The table below lists the distance to the site's neighbours, change in volume per atom and maximum atomic spin moment of 12 iron-doped crystals, calculated with rVV10 in the unnamed code.

```
crystal    crystal structure                      defect  mean distance to neighbours (Å)  change in volume (%)  max. spin moment of an atom (μB)
VPt3S8                 P-3m1  Fe-doped, cell of 36 atoms                             2.32                 -1.84                             1.370
NbWSe4                 P-6m2  Fe-doped, cell of 24 atoms                             2.51                 -0.72                             1.649
MoS2                P6_3/mmc  Fe-doped, cell of 24 atoms                             2.36                 -0.57                             1.795
PtMoTe4                P-6m2  Fe-doped, cell of 24 atoms                             2.71                 -0.46                             2.128
WS2                 P6_3/mmc  Fe-doped, cell of 24 atoms                             2.37                 -0.44                             1.772
WMoSe3S               Pmn2_1  Fe-doped, cell of 24 atoms                             2.49                 -0.25                             2.004
WMoSe4                 P-6m2  Fe-doped, cell of 24 atoms                             2.50                 -0.25                             1.981
SiS2                    Ibam  Fe-doped, cell of 48 atoms                             2.21                 -0.18                             2.874
WSe2                P6_3/mmc  Fe-doped, cell of 24 atoms                             2.50                 -0.15                             1.977
GeSe                    Pnma  Fe-doped, cell of 32 atoms                             2.41                 -0.08                             3.185
Ru2Br3Cl3               Amm2  Fe-doped, cell of 32 atoms                             2.49                  0.45                             3.503
BN                  P6_3/mmc  Fe-doped, cell of 48 atoms                             1.85                  2.96                             3.332
```

At one end of the maximum atomic spin moment range stands Fe-doped Ru2Br3Cl3 with 3.503 μB. At the other end stands Fe-doped VPt3S8 with 1.370 μB. As a rule, though not without exception, a crystal with a larger change in volume per atom also has a larger maximum atomic spin moment.

Compare Fe-doped WSe2 and Fe-doped PtMoTe4: the change in volume per atom is -0.15 % for Fe-doped WSe2 and -0.46 % for Fe-doped PtMoTe4, so Fe-doped WSe2 has the larger change in volume per atom. Its maximum atomic spin moment, however, is smaller: 1.977 μB against 2.128 μB. Of the crystals in the table, 5 contain tungsten. Their mean maximum atomic spin moment is 1.877 μB, against 2.598 μB for the others.